### Crystals that contain phosphorus, calculated density and volume per atom

The table lists density and volume per atom for 8 crystals that contain phosphorus. All values were calculated with PBE+D3(BJ) in GPAW 26.7.0.

```
crystal           density (g/cm³)  volume per atom (Å³)
Si3Ge3As2P4 (Cm)            3.898                20.446
MgCdPI (P3m1)               4.024                30.389
GaP (wurtzite)              4.049                20.649
Ga2AsP (Pmn2_1)             4.660                21.856
AsPSe3 (C2/m)               5.254                21.668
GaIn3As3P (Pmm2)            5.295                26.261
VSbP2I2 (P-6m2)             5.411                24.983
MoPF (P-6m2)                5.555                14.540
```

For MoPF the density is 5.555 g/cm³, the highest value here. For Si3Ge3As2P4 it is 3.898 g/cm³, the lowest value. In this table the volume per atom and the density show no clear relation. Density is the mean atomic mass divided by the volume per atom. With mass in u and volume in Å³, multiply by 1.6605 to get g/cm³.